## Crystals that contain oxygen compared by formation energy and band gap

The table below lists the formation energy and band gap of 6 crystals that contain oxygen. All values were calculated with PBEsol in the unnamed plane-wave code.

```
crystal     structure  formation energy (eV/atom)  band gap (eV)
MgHg3S3O         P3m1                      −0.559          0.000
NbSb5O6        I4/mmm                      −0.855          0.000
MnZn5Cd2O8       P3m1                      −1.291          0.000
TaTlO3           Pbcm                      −2.084          3.010
TaAlPb2O6        Pmm2                      −2.268          1.500
NaLaZr2O6        Imm2                      −3.236          3.781
```

Crystals with a higher formation energy mostly have a smaller band gap, though this is a tendency and not a strict rule. Compare TaTlO3 with TaAlPb2O6. Although TaTlO3 has the higher formation energy (−2.084 eV/atom versus −2.268 eV/atom), its band gap of 3.010 eV is larger than the 1.500 eV of TaAlPb2O6.